Here are 9 films that contain magnesium, each with its electron affinity, ionisation energy and band gap as calculated by r2SCAN. The calculations were run in VASP 6.6.1. Before these calculations, each structure was relaxed with another method, PBEsol.

```
crystal          crystal structure                     film  electron affinity (eV)  ionisation energy (eV)  band gap (eV)
MgO(110)                 rock salt                   11.9 Å                   2.164                    4.83           2.67
MgS(001)                 rock salt                   10.4 Å                   2.236                    5.82           3.58
MgSnO2(010)                 P2_1/m                    3.5 Å                   2.737                    4.90           2.16
Mg3Se2S(100)                 I-4m2                    6.2 Å                   2.908                    6.12           3.21
CaMg2Bi2(11-20)              P-3m1                    9.5 Å                   3.215                    4.26           1.05
MgCdSe2(110)                 I-42d                    8.5 Å                   3.775                    6.35           2.58
MgGeN2(11-20)                 P3m1                    9.6 Å                   3.873                    5.01           1.14
MgCd3Ge4N8(010)                  –  14 Å, Mg at the surface                   4.232                    5.71           1.48
Mg2Cd3O5(110)                    –   9 Å, Mg at the surface                   4.282                    5.61           1.33
```

The band gap ranges from 1.05 eV for CaMg2Bi2(11-20) up to 3.58 eV for MgS(001). Crystals with a larger electron affinity tend to have a smaller band gap. Compare MgCd3Ge4N8(010) and CaMg2Bi2(11-20): the electron affinity is larger for MgCd3Ge4N8(010) (4.232 eV, against 3.215 eV), while the band gap is larger (1.48 eV, against 1.05 eV).